Films that contain gallium: ionisation energy and minimum direct gap

This table summarizes calculated values of ionisation energy and minimum direct gap for 10 films that contain gallium. Each value comes from LDA, as implemented in CP2K. Structural relaxation had been carried out beforehand with PBEsol, and these structures were used without change.

| crystal | crystal structure | film | ionisation energy (eV) | minimum direct gap (eV) |
|---|---|---|---|---|
| AlGa3As3P(11-20) | R3m | 6.0 Å | 5.258 | 0.4 |
| Ga5As4P(11-20) | R3m | 6.0 Å | 5.141 | 0.5 |
| GaInSe2(100) | Pmn2_1 | 6.0 Å | 5.476 | 0.6 |
| VGaC2(11-20) | R3m | 6.6 Å | 4.571 | 0.6 |
| GaInO3(0001) | R-3 | 18.8 Å | 6.664 | 1.6 |
| Al2GaAs3(100) | I-4m2 | 4.0 Å | 5.569 | 1.8 |
| AlGa2N3(11-20) | P3m1 | 9.5 Å | 6.025 | 1.9 |
| Ga3AlN4(010) | Cm | 7.9 Å | 6.098 | 1.9 |
| Ga2S3(010) | Cc | 6.4 Å | 6.053 | 1.9 |
| GaAlN2(100) | Pmn2_1 | 9.4 Å | 6.173 | 2.4 |

The ionisation energy ranges from 4.571 eV for VGaC2(11-20) to 6.664 eV for GaInO3(0001). On the whole, the minimum direct gap is larger where the ionisation energy is higher, although the trend is not strict. Among the departures from this tendency is GaInO3(0001). Its ionisation energy of 6.664 eV exceeds the 6.025 eV of AlGa2N3(11-20), whereas its minimum direct gap (1.6 eV) is smaller than the 1.9 eV found for AlGa2N3(11-20). If we separate the 3 crystals that contain nitrogen from the rest, their mean ionisation energy is 6.099 eV, against 5.533 eV for the others.